The table lists the formation energy, density and mean nearest-neighbour distance of 12 crystals that contain magnesium, calculated with MACE-MPA-0+D3(BJ) in MACE. Unlike the other columns, the mean atomic mass requires no calculation beyond the formula.

| crystal | structure | formation energy (eV/atom) | mean atomic mass (u) | density (g/cm³) | mean nearest-neighbour distance (Å) |
|---|---|---|---|---|---|
| Mg3Bi2 | P-3m1 | -0.192 | 98.17 | 5.9 | 2.9560 |
| Mg6SiGe2 | Immm | -0.231 | 35.46 | 2.9 | 2.7134 |
| MgCd2HgTe4 | Cm | -0.396 | 120.01 | 5.7 | 2.8078 |
| Mg2Zn3Se2S3 | R3m | -1.001 | 49.89 | 3.8 | 2.3864 |
| MgSn3O4 | I4mm | -1.710 | 55.55 | 5.3 | 2.0866 |
| MgZn3O4 | Pm | -1.888 | 35.56 | 4.9 | 1.9815 |
| MgZnIn4O8 | F-43m | -1.911 | 48.35 | 6.2 | 2.0768 |
| Mg2ZnCdO4 | Amm2 | -2.047 | 36.30 | 4.4 | 1.9909 |
| MgTiCdSnO6 | R3 | -2.385 | 39.93 | 5.7 | 2.0118 |
| Mg2SiGeO6 | Cm | -2.548 | 24.53 | 4.2 | 1.8179 |
| Mg2ZrSiO6 | Pmm2 | -2.802 | 26.39 | 3.6 | 1.8541 |
| MgHfO3 | Cmcm | -3.265 | 50.16 | 7.1 | 2.0608 |

Of the crystals listed, Mg3Bi2 has the largest mean nearest-neighbour distance (2.9560 Å) and Mg2SiGeO6 the smallest (1.8179 Å). As a tendency, the mean nearest-neighbour distance is larger for the crystals with a higher formation energy. MgZn3O4 and MgHfO3 run against this tendency. The formation energy is -1.888 eV/atom for MgZn3O4 and -3.265 eV/atom for MgHfO3, but the mean nearest-neighbour distance of MgZn3O4, 1.9815 Å, is smaller than that of MgHfO3, 2.0608 Å.